For 7 crystals that contain nitrogen, the density and volume per atom were calculated with MACE-MPA-0 in MACE 0.3.16 and are given in the table. The mean atomic mass is given by the composition and needs no calculation.

| crystal | structure | density (g/cm³) | volume per atom (Å³) | mean atomic mass (u) |
|---|---|---|---|---|
| RbScCuN2 | P-4m2 | 3.8 | 19.32 | 44.40 |
| Zr2N | Pnnm | 6.7 | 16.16 | 65.48 |
| Zr4NbN5 | I4/mmm | 7.3 | 12.01 | 52.78 |
| Nb4MoC2N3 | P-6m2 | 8.1 | 10.95 | 53.36 |
| Nb2MoCN2 | P-6m2 | 8.2 | 10.87 | 53.63 |
| Cr2AlWN4 | P3m1 | 8.6 | 8.90 | 46.36 |
| Hf2CN | Pmmn | 13.2 | 12.01 | 95.75 |

Of all entries, RbScCuN2 has the largest volume per atom (19.32 Å³) and Cr2AlWN4 the smallest volume per atom (8.90 Å³). Crystals with a larger volume per atom tend to have a lower density. Hf2CN and Nb2MoCN2 are one exception to this tendency: Hf2CN has the larger volume per atom (12.01 Å³ against 10.87 Å³), yet its density is higher (13.2 g/cm³ against 8.2 g/cm³). One might expect Nb2MoCN2 to be denser, because its volume per atom is smaller. The atoms of Hf2CN are heavier on average, however. Their mean atomic mass is 95.75 u, while that of Nb2MoCN2 is 53.63 u. With density given by mass over volume per atom, this makes Hf2CN the denser of the two.